Sheets that contain tellurium compared by band gap and energy above the bulk

The table below lists the band gap and energy above the bulk of 13 sheets that contain tellurium, calculated with HSE06+D3 in VASP 6.6.1.

\begin{tabular}{lrrr}
\hline
crystal & form & band gap (eV) & energy above the bulk (J/m²) \\
\hline
As2Te2S & 2 layers & 1.2 & 0.269 \\
Sb2Te2Se & single layer & 1.0 & 0.250 \\
Bi2Te3 & single layer & 1.3 & 0.233 \\
Sn4TeS7 & 2 layers & 1.3 & 0.216 \\
GeSbTe3 & single layer & 1.2 & 0.216 \\
SiSbTe3 & 4 layers & 1.1 & 0.213 \\
InSiTe3 & 2 layers & 1.3 & 0.211 \\
ScSiTe3 & 2 layers & 1.3 & 0.208 \\
InGeTe3 & single layer & 1.6 & 0.208 \\
SiBiTe3 & 2 layers & 1.7 & 0.206 \\
YSiTe3 & 3 layers & 1.6 & 0.193 \\
In2TeSe & single layer & 1.9 & 0.182 \\
SiTe2 & 2 layers & 1.9 & 0.174 \\
\hline
\end{tabular}

Crystals with a higher energy above the bulk mostly have a smaller band gap, though not in every case. Compare Bi2Te3 with SiSbTe3. The energy above the bulk of Bi2Te3 is higher (0.233 J/m² against 0.213 J/m²), yet its band gap (1.3 eV) is larger than that of SiSbTe3 (1.1 eV).